Band gap and effective hole mass of crystals of space group P2_1/c, a worked exercise

Here 7 crystals of space group P2_1/c are set out with their band gap and effective hole mass. None of these figures is measured: each was computed with LDA in GPAW. It should be borne in mind that the atomic positions and cell shapes come from a prior relaxation with PBEsol.

| crystal | band gap (eV) | hole mass (mₑ) |
|---|---|---|
| SrMgO4 | 2.572 | 2.52 |
| HfGeO4 | 2.526 | 1.82 |
| PbPS3 | 2.045 | 0.93 |
| WO3 | 1.135 | 1.96 |
| PbPTe3 | 0.419 | 0.37 |
| WSe3 | 0.328 | 0.60 |
| PdPtSe2S2 | 0.317 | 0.64 |

- At one end of the range of band gaps stands SrMgO4, with 2.572 eV. At the other end is PdPtSe2S2, with 0.317 eV.
- The effective hole mass and the band gap broadly rise together: the crystals with a larger effective hole mass are, for the most part, those with a larger band gap.
- Compare PdPtSe2S2 with PbPTe3: PdPtSe2S2 has the larger effective hole mass, 0.64 mₑ as against 0.37 mₑ, and yet its band gap (0.317 eV) is smaller than that of PbPTe3 (0.419 eV).